Films with (100) faces that contain carbon: ionisation energy, band gap and mean nearest-neighbour distance

For 6 films with (100) faces that contain carbon, ionisation energy, band gap and mean nearest-neighbour distance were calculated with VASP 6.6.1 at the r2SCAN level, and the results are collected below.

```
crystal      crystal structure    film  ionisation energy (eV)  band gap (eV)  mean nearest-neighbour distance (Å)
CO2(100)              P4_12_12   8.1 Å                   8.720          5.347                                1.306
LiC(100)                  Immm   7.3 Å                   6.234          3.847                                1.708
CsCSN(100)                Pnma  12.3 Å                   5.785          4.865                                1.791
Si4SnC(100)               Imm2   3.6 Å                   5.119          1.174                                2.083
Li2CN2(100)             I4/mmm   5.5 Å                   5.017          3.876                                1.533
SiC(100)                  C2/m  10.0 Å                   4.351          0.974                                1.724
```

At 5.347 eV, the band gap of CO2(100) is the largest in the set, while SiC(100) comes lowest with 0.974 eV. In general, the ionisation energy is higher where the band gap is larger, with some exceptions. The trend does not hold for CsCSN(100) and LiC(100). Although CsCSN(100) has the larger band gap (4.865 eV against 3.847 eV), its ionisation energy is lower: 5.785 eV against 6.234 eV.